The table lists the longitudinal speeds of sound of 11 crystals that contain selenium, which we calculate with BEEF-vdW in VASP. We derive the mean atomic mass from the formula, not from the calculations.

| crystal | structure | longitudinal speed of sound (km/s) | mean atomic mass (u) |
|---|---|---|---|
| Pb2SeS3 | Fmm2 | 3.39 | 98.3 |
| PtSe | rock salt | 3.62 | 137.0 |
| Pt4Se3S | Pm-3m | 3.68 | 131.2 |
| Pt2SeS | P4/mmm | 3.75 | 125.3 |
| Pt4SeS3 | Pm-3m | 3.84 | 119.4 |
| InCuSeS | Pmm2 | 4.09 | 72.3 |
| InCuSeS | Pm | 4.09 | 72.3 |
| Mg2AlAgSe4 | I-42m | 4.19 | 62.4 |
| BaYSe2F | P4/mmm | 4.40 | 80.6 |
| TiZnCu2Se2S2 | Fmm2 | 4.46 | 57.8 |
| Al4Cu2AsPSe4 | C222 | 5.14 | 54.7 |

A higher mean atomic mass tends to go with a lower longitudinal speed of sound in this set. An exception is Pt4Se3S, whose mean atomic mass of 131.2 u is higher than that of Pb2SeS3 (98.3 u), while its longitudinal speed of sound, 3.68 km/s, is higher than that of Pb2SeS3, 3.39 km/s. The table places Al4Cu2AsPSe4 at the top in longitudinal speed of sound, with 5.14 km/s, and Pb2SeS3 at the bottom, with 3.39 km/s.